Crystals that contain magnesium: Poisson's ratio, band gap, density and transverse speed of sound

Set: 10 crystals that contain magnesium. Quantities: Poisson's ratio, band gap, density and transverse speed of sound. Source: PBEsol calculations in the unnamed code.

| crystal | structure | Poisson's ratio | band gap (eV) | density (g/cm³) | transverse speed of sound (km/s) |
|---|---|---|---|---|---|
| MgSc3O | Pm-3m | 0.207 | 0.000 | 3.3 | 4.47 |
| MgZn5Te6 | P-31m | 0.418 | 0.000 | 6.6 | 1.26 |
| MgCu2SiSe2S2 | Fmm2 | 0.340 | 1.205 | 4.2 | 2.53 |
| Mg2GeSnAsP3 | P1 | 0.310 | 1.252 | 3.5 | 2.75 |
| KMg2GaS4 | I-42m | 0.322 | 2.604 | 2.6 | 2.52 |
| MgHfO3 | R3c | 0.267 | 5.118 | 7.3 | 3.53 |
| Mg2AlIn | P2/m | 0.311 | 0.000 | 3.7 | 2.40 |
| SrMgTi2O6 | Fm-3m | 0.263 | 1.944 | 4.4 | 4.91 |
| MgCr2O4 | I4_1/amd | 0.350 | 1.377 | 4.5 | 3.66 |
| MgTe | R3m | 0.358 | 2.372 | 3.8 | 1.73 |

A higher Poisson's ratio usually goes with a lower transverse speed of sound in this table. The trend fails for MgCr2O4 against Mg2AlIn. Poisson's ratio: 0.350 and 0.311. Transverse speed of sound: 3.66 km/s and 2.40 km/s. The transverse speed of sound of MgCr2O4 is higher despite the higher Poisson's ratio. The Poisson's ratio spans from 0.207 for MgSc3O to 0.418 for MgZn5Te6. Group 1: the 4 crystals that contain oxygen, mean Poisson's ratio 0.272. Group 2: all others, mean Poisson's ratio 0.343. PBEsol usually gives band gaps that are smaller than measured values. Not every crystal here is known to be makeable. Some exist only on paper. These calculations do not settle that question.